Formation energy and density for crystals that contain tungsten

Covered here: 10 crystals that contain tungsten, each with its formation energy and density as calculated by LDA in SIESTA.

| crystal | structure | formation energy (eV/atom) | density (g/cm³) |
|---|---|---|---|
| AgW3 | Cu3Au type | 0.4822 | 17.86 |
| WMoN2 | P6_3/mmc | -0.9242 | 13.05 |
| Ta2W2TeSe7 | Cm | -0.6193 | 9.48 |
| W2Se3S | C2/m | -0.6658 | 9.20 |
| WMoSe4 | C2/m | -0.6117 | 8.32 |
| TaW3SeS7 | P3m1 | -1.0858 | 8.15 |
| NbW2MoSi8 | P2/m | -0.5063 | 8.07 |
| NbW2MoSe5S3 | Pm | -0.8420 | 7.58 |
| WSiGe2O8 | Cmm2 | -2.2429 | 6.97 |
| Zr2TiWSi4 | Pmm2 | -0.4801 | 6.86 |

Between density and formation energy, the table shows no evident link. Averaged over the 3 crystals that contain silicon, the density is 7.30 g/cm³. For the rest, it is 10.52 g/cm³. Slightly smaller volumes than measured, and so slightly higher densities, are usual for LDA.